For 10 point defects in crystals that contain zirconium we have calculated the gap between filled and empty levels and maximum atomic spin moment with r2SCAN+D3(BJ)-ATM, and the runs were done in the unnamed code. The results are tabulated below.

```
crystal        crystal structure                                                                  defect  gap between filled and empty levels (eV)  max. spin moment of an atom (μB)
ZrPCl                       P3m1  Cl vacancy, +2.4% biaxial strain in the (0001) plane, cell of 26 atoms                                       0.1                             0.069
ZrGeO4                    P4/nbm                                              Bi-doped, cell of 24 atoms                                       0.2                             0.137
ZrO2                      P2_1/c                                              Bi-doped, cell of 48 atoms                                       0.3                             0.160
ZrSiO4                    I4_1/a                                              As-doped, cell of 24 atoms                                       1.0                             0.330
ZrHf2TiO8                  P-42m                                       Cu interstitial, cell of 49 atoms                                       0.0                             0.342
Zr3Hf3N4O6                    Cm                                               C-doped, cell of 32 atoms                                       0.6                             0.436
Zr2HfTiSi4O16                 C2                              Si vacancy (site 1 of 3), cell of 23 atoms                                       1.3                             0.741
Zr2HfTiO8                    I-4                                            Hf vacancy, cell of 47 atoms                                       1.0                             0.743
Ba2ZrTiO6                   P4mm                                            Ti vacancy, cell of 39 atoms                                       0.0                             0.847
ZrTiS4                     P-3m1                                               V-doped, cell of 24 atoms                                       0.0                             1.129
```

As far as this table goes, knowing the gap between filled and empty levels of a crystal tells one little about its maximum atomic spin moment.